Computed maximum atomic spin moment and maximum gap near the Fermi level for germanium-doped crystals

For 8 germanium-doped crystals, we calculated the maximum atomic spin moment and maximum gap near the Fermi level with r2SCAN in VASP 6.6.1, and the results are collected in the table below. Each structure had been relaxed with PBEsol before the present calculations.

| crystal | crystal structure | defect | max. spin moment of an atom (μB) | max. gap near the Fermi level (eV) |
|---|---|---|---|---|
| Al3GaO6 | R3 | Ge-doped, cell of 40 atoms | 0.36 | 3.6 |
| Si3N4 | P31c | Ge-doped, cell of 28 atoms | 0.35 | 2.4 |
| MoPO5 | P4/n | Ge-doped, cell of 28 atoms | 0.66 | 2.3 |
| FeAg2SnS4 | Fmm2 | Ge-doped, cell of 32 atoms | 3.29 | 0.4 |
| ScAl3O6 | R3 | Ge-doped, cell of 40 atoms | 0.35 | 3.2 |
| CdAs2O6 | P-31m | Ge-doped, cell of 27 atoms | 0.08 | 2.7 |
| AsI3 | – | Ge-doped, sheet, cell of 32 atoms | 0.18 | 1.8 |
| NaNO3 | R-3c | Ge-doped, cell of 30 atoms | 0.22 | 3.4 |

The maximum atomic spin moment and the maximum gap near the Fermi level do not appear to be related in any systematic way here. Ge-doped Al3GaO6 shows the largest maximum gap near the Fermi level in the set, 3.6 eV, and Ge-doped FeAg2SnS4 the smallest, 0.4 eV.